Listed here are 10 crystals of space group R3m with their Debye temperature, shear modulus and bulk modulus, calculated with PET-OMAD-S in UPET 0.3.1.

```
crystal      elastic Debye temperature (K)  shear modulus (GPa)  bulk modulus (GPa)
Si4GePbN8                           770.53                  153               241.3
YSc3InN5                            671.40                  123               184.3
TiRuCN                              509.24                   78               258.7
ZrSiC2                              492.81                   55               160.0
Mg2Cd6Se5S3                         286.82                   34                70.7
Sn4Se3S5                            259.33                   26                38.1
ZnIn4As4S                           236.74                   24                54.6
Mg2TeS                              228.18                   13                42.2
Hg5Se4S                             144.07                   14                51.0
HgCdTe2                             127.83                   10                38.8
```

Crystals with a higher Debye temperature mostly have a higher shear modulus as well. Compare Mg2TeS and Hg5Se4S. The Debye temperature is 228.18 K for Mg2TeS and 144.07 K for Hg5Se4S. The shear modulus of Mg2TeS, 13 GPa, is nevertheless lower than that of Hg5Se4S, 14 GPa. Crystals that contain nitrogen (3 of them) have a mean shear modulus of 118 GPa, compared with 25 GPa for the others. The highest shear modulus in the table is that of Si4GePbN8, 153 GPa. The lowest is that of HgCdTe2, 10 GPa.